Band gap, effective hole mass and effective electron mass across crystals of space group Pm-3m

This page collects the calculated band gap, effective hole mass and effective electron mass of 13 crystals of space group Pm-3m, obtained with LDA in FLEUR MaX-R8.1. The structures were relaxed beforehand with PBEsol, a different method. The mean atomic mass follows from the formula alone and was not calculated.

\begin{tabular}{lrrrr}
\hline
crystal & mean atomic mass (u) & band gap (eV) & hole mass (mₑ) & electron mass (mₑ) \\
\hline
Mg3SbH3 & 28.24 & 1.24 & 0.6 & 0.22 \\
Ca3SbN & 51.20 & 0.32 & 0.1 & 0.13 \\
KNa3I4 & 76.96 & 3.26 & 0.8 & 0.27 \\
CsK3H4 & 31.78 & 2.17 & 0.7 & 0.49 \\
Mg3PH3 & 15.27 & 2.07 & 0.7 & 0.27 \\
BaSr3F8 & 46.01 & 6.31 & 2.6 & 0.51 \\
Li4ClF3 & 15.03 & 7.25 & 1.2 & 0.70 \\
Ca3PN & 33.04 & 0.67 & 0.2 & 0.26 \\
KAg3Br4 & 85.29 & 0.50 & 0.6 & 0.19 \\
Na4Br3Cl & 45.89 & 4.03 & 1.0 & 0.32 \\
Ca3BiN & 68.64 & 0.30 & 0.1 & 0.12 \\
Ca3AsN & 41.83 & 0.61 & 0.2 & 0.23 \\
Li4Cl3F & 19.14 & 5.56 & 1.5 & 0.50 \\
\hline
\end{tabular}

A larger effective electron mass tends to go with a larger band gap. Compare CsK3H4 and KNa3I4: the effective electron mass of CsK3H4 is larger (0.49 mₑ against 0.27 mₑ), but its band gap is smaller (2.17 eV against 3.26 eV). Of the crystals, 3 contain fluorine. Their mean effective electron mass is 0.57 mₑ, against 0.25 mₑ for the others. With one element replaced by the next in its group, the effective electron mass goes down each time: Ca3PN 0.26 mₑ, Ca3AsN 0.23 mₑ, Ca3SbN 0.13 mₑ, Ca3BiN 0.12 mₑ.